Mean nearest-neighbour distance, Young's modulus and elastic constant C12 across crystals of space group P4/mmm that contain bromine, as calculated

SevenNet 0.13.0 calculations at the SevenNet-l3i5 level supplied the mean nearest-neighbour distance, Young's modulus and elastic constant C12 of the 9 crystals of space group P4/mmm that contain bromine collected here.

```
crystal    mean nearest-neighbour distance (Å)  Young's modulus (GPa)  C12 (GPa)
Mg2SnPBr3                                 2.80                   63.4         29
LiCuBr2                                   2.70                   30.8         24
Cs2HgPBr6                                 2.93                   29.4         19
Cs2AgPBr6                                 2.88                   30.5         17
Cs2CuPBr6                                 2.84                   34.8         16
CsKSn2Br6                                 3.16                   19.9          8
CsPbBrCl2                                 3.13                   21.7          7
CsRbBr2                                   3.70                   15.5          6
RbKBr2                                    3.56                   16.3          4
```

Crystals with a higher Young's modulus tend to have a smaller mean nearest-neighbour distance. Mg2SnPBr3 and LiCuBr2 do not fit the pattern. The Young's modulus of Mg2SnPBr3, 63.4 GPa, is higher than that of LiCuBr2, 30.8 GPa, but its mean nearest-neighbour distance is larger: 2.80 Å versus 2.70 Å. LiCuBr2 has the smallest mean nearest-neighbour distance in the set, 2.70 Å, while that of CsRbBr2 is the largest, at 3.70 Å.